**Table of maximum zone-centre phonon frequency without LO shift and mean nearest-neighbour distance for crystals that contain copper**

Below are 12 crystals that contain copper. For each, the table gives maximum zone-centre phonon frequency without LO shift and mean nearest-neighbour distance as calculated with PET-OMat-S in UPET.

```
crystal	structure	max. phonon at Γ, no LO shift (cm⁻¹)	mean nearest-neighbour distance (Å)
Zn3Cd2CuO6	P3m1	538	2.03
LiCuPbN2	P-4m2	447	2.21
AlNiCu	Pmmm	392	2.41
CuS	NiAs type	252	2.45
Mn2Ni3Cu3	P4mm	274	2.52
Al4NiCu2Pt	Pmmm	369	2.57
Al2CuAg2	R3m	347	2.67
In7Ni4Cu3	P3m1	264	2.71
BaGa3Cu	I4mm	163	2.74
InCu2Ag3	P-6m2	193	2.76
In2Cu	P4/mmm	170	2.78
InCuAu2Sn2	Immm	143	2.82
```

A larger mean nearest-neighbour distance mostly goes with a lower maximum zone-centre phonon frequency without LO shift in this table. Al2CuAg2 goes against this: its mean nearest-neighbour distance is larger than that of CuS (2.67 Å against 2.45 Å), yet its maximum zone-centre phonon frequency without LO shift is higher (347 cm⁻¹ against 252 cm⁻¹). Crystals that contain indium number 4. On average their maximum zone-centre phonon frequency without LO shift is 192 cm⁻¹. For the remaining crystals it is 348 cm⁻¹.